**Table of effective electron mass and minimum direct gap for crystals that contain silicon**

Listed here are 19 crystals that contain silicon together with their effective electron mass and minimum direct gap. All values were obtained from PBE calculations carried out in CP2K 2026.2. Structural relaxation preceded the calculations and was carried out with PBEsol.

```
crystal     structure  electron mass (mₑ)  minimum direct gap (eV)
Hf3Si3N8           Pm                0.79                     2.26
Zr3SiO8          C2/m                0.71                     2.52
ZrSi2GeO8          C2                0.67                     4.59
Na2SiSnCO7     P2_1/m                0.61                     3.26
SiO2         P6_3/mmc                0.58                     5.34
HfSi2O6            C2                0.55                     5.50
LaYSiGeO7          P1                0.50                     4.45
Y2Si2O7        P2_1/m                0.48                     5.58
LiInSi2O6        Pmm2                0.43                     3.07
ZnCdSi2O6        C2/c                0.39                     2.78
SiPb6O8        P6_3mc                0.38                     2.23
SiGeSn2O8        P3m1                0.36                     1.67
Ge2SiN4            Pm                0.35                     3.05
HfSiSn2O8         I-4                0.33                     2.40
SiS2           P6_222                0.32                     1.90
Si7Ge3            R3m                0.26                     0.99
SiGe2SnO8        Immm                0.25                     1.82
SiGeSn2O8         I-4                0.20                     1.52
SiSe2          P6_222                0.17                     0.87
```

Among these crystals, Hf3Si3N8 shows the largest effective electron mass (0.79 mₑ), while SiSe2 shows the smallest (0.17 mₑ). A larger effective electron mass tends to go with a larger minimum direct gap, although the relation is not strict. The tendency does not hold for Hf3Si3N8 and Y2Si2O7: Hf3Si3N8 has the larger effective electron mass of the two, 0.79 mₑ against 0.48 mₑ, but its minimum direct gap, 2.26 eV, is smaller than that of Y2Si2O7, 5.58 eV.